**Elastic constant C33, Debye temperature, density and isotopically pure lattice thermal conductivity at 300 K for crystals of space group R-3 that contain oxygen**

The table below lists the elastic constant C33, Debye temperature, density and isotopically pure lattice thermal conductivity at 300 K of 7 crystals of space group R-3 that contain oxygen, all calculated with PBEsol in VASP.

| crystal | C33 (GPa) | elastic Debye temperature (K) | density (g/cm³) | lattice thermal conductivity at 300 K, single isotopes (W/(m K)) |
|---|---|---|---|---|
| CsAlC2O6 | 71 | 426.0 | 3.57 | 3.25 |
| CaCdC2O6 | 92 | 432.5 | 3.82 | 3.51 |
| RbAlC2O6 | 64 | 478.7 | 3.18 | 3.91 |
| CdTiO3 | 214 | 441.2 | 5.87 | 5.78 |
| MgCdC2O6 | 121 | 528.0 | 4.14 | 5.83 |
| CaMgC2O6 | 111 | 603.2 | 2.88 | 6.88 |
| CdSnO3 | 171 | 359.8 | 7.10 | 7.56 |

As a rule, the density and the elastic constant C33 rise together here, although the rule need not hold for every pair. Check CsAlC2O6 and CaMgC2O6 for yourself. CsAlC2O6 has the higher density (3.57 g/cm³, against 2.88 g/cm³ for CaMgC2O6), yet its elastic constant C33 (71 GPa) is lower than that of CaMgC2O6 (111 GPa).